Each row holds one of 14 films with (010) faces. The columns give mean nearest-neighbour distance, surface energy and density of states near the Fermi level. The values come from calculations with PBE in GPAW.

| crystal | crystal structure | film | mean nearest-neighbour distance (Å) | surface energy (J/m²) | DOS within 0.2 eV of the Fermi level (states/eV per atom) |
|---|---|---|---|---|---|
| Ba2AlAs(010) | Amm2 | 7.6 Å | 3.0243 | 0.630 | 1.0 |
| FeCo(010) | Cmmm | 8.1 Å | 2.4199 | 2.277 | 0.9 |
| YHfCoNi(010) | Pmc2_1 | 10.3 Å | 2.5459 | 1.438 | 0.8 |
| NiPdTe4(010) | C2/m | 4.0 Å | 2.4939 | 0.386 | 0.7 |
| TaNbGa6(010) | C2/m | 3.8 Å | 2.5892 | 1.455 | 0.6 |
| TiGa6W(010) | C2/m | 9.5 Å | 2.6613 | 1.280 | 0.6 |
| NaLaGa8(010) | C2/m | 4.4 Å | 2.7517 | 0.664 | 0.6 |
| NiPtSiGe(010) | P2_1/m | 7.2 Å | 2.3330 | 1.391 | 0.6 |
| CuSe2(010) | Pnnm | 12.5 Å | 2.4415 | 0.138 | 0.5 |
| TiGe2(010) | Fddd | 6.5 Å | 2.6221 | 1.208 | 0.5 |
| TaNb3O8(010) | Cmmm | 10.5 Å | 1.9733 | 0.885 | 0.5 |
| WMo3Si8(010) | Immm | 11.8 Å | 2.5627 | 2.346 | 0.4 |
| ZrGa2(010) | Cmmm | 6.5 Å | 2.8270 | 1.170 | 0.4 |
| CoAgAs4(010) | P2_1/c | 6.0 Å | 2.3310 | 0.454 | 0.3 |

No clear link between the density of states near the Fermi level and the surface energy appears in these data. The surface energy is highest for WMo3Si8(010) (2.346 J/m²). It is lowest for CuSe2(010) (0.138 J/m²).